## Lattice parameter a and elastic constant C44 of crystals of the Cu3Au type

Below are lattice parameter a and elastic constant C44 for 14 crystals of the Cu3Au type. All values come from PBEsol calculations run in VASP 6.6.1.

```
crystal	a (Å)	C44 (GPa)
Fe3Ni	3.48	152.75
Ni3Si	3.46	147.68
ZrPt3	4.00	138.35
ZrPd3	3.97	106.14
ScNi3	3.65	100.41
NiCu3	3.54	98.39
TiZn3	3.86	85.49
ZrNi3	3.70	76.43
TaPd3	3.92	56.11
LaGe3	4.38	54.21
Ag3Au	4.05	53.10
LuMg3	4.57	41.74
NaSn3	4.68	15.50
Au3Sn	4.20	3.15
```

No crystal in the table exceeds the elastic constant C44 of Fe3Ni, 152.75 GPa, and none falls below that of Au3Sn, 3.15 GPa. Elastic constant C44 and lattice parameter a mostly change in opposite directions, with higher elastic constants C44 going along with smaller lattice parameters a. Compare ZrPt3 and ZrNi3. With 138.35 GPa, the elastic constant C44 of ZrPt3 is higher than the 76.43 GPa of ZrNi3, yet its lattice parameter a, 4.00 Å, is larger than 3.70 Å. A further case is ZrPd3 against NiCu3. Although ZrPd3 has the higher elastic constant C44 (106.14 GPa versus 98.39 GPa), its lattice parameter a is larger, at 3.97 Å compared with 3.54 Å for NiCu3. Going down the group in the series ZrNi3 76.43 GPa, ZrPd3 106.14 GPa, ZrPt3 138.35 GPa, the elastic constant C44 rises at each step.